Below are 14 crystals of the CsCl type. For each, the elastic constant C12, transverse speed of sound and lattice parameter a are given. The values come from PBE calculations in the unnamed plane-wave code.

| crystal | C12 (GPa) | transverse speed of sound (km/s) | a (Å) |
|---|---|---|---|
| TiCo | 118.25 | 3.226 | 2.99 |
| AlRh | 148.94 | 3.381 | 3.00 |
| AlRu | 148.54 | 3.679 | 3.00 |
| AlIr | 193.20 | 2.612 | 3.02 |
| TiRu | 114.94 | 3.577 | 3.08 |
| ScCu | 68.63 | 2.781 | 3.26 |
| ScPt | 118.48 | 1.944 | 3.30 |
| MgAg | 56.02 | 2.154 | 3.34 |
| YRh | 87.04 | 2.115 | 3.43 |
| ScAg | 71.44 | 2.125 | 3.44 |
| YZn | 45.46 | 2.436 | 3.58 |
| ZnPb | 39.92 | 0.618 | 3.66 |
| YHg | 54.38 | 1.676 | 3.73 |
| LaMg | 28.14 | 2.203 | 3.97 |

There is a negative tendency. Where the lattice parameter a is larger, the transverse speed of sound is mostly lower. Not every pair fits. For YZn the lattice parameter a is 3.58 Å and the transverse speed of sound is 2.436 km/s. For ScPt they are 3.30 Å and 1.944 km/s. The transverse speed of sound of YZn is higher, although its lattice parameter a is larger.

Split the table. The 3 crystals that contain aluminium average 3.224 km/s in transverse speed of sound. The others average 2.260 km/s. The transverse speed of sound ranges from 0.618 km/s for ZnPb to 3.679 km/s for AlRu.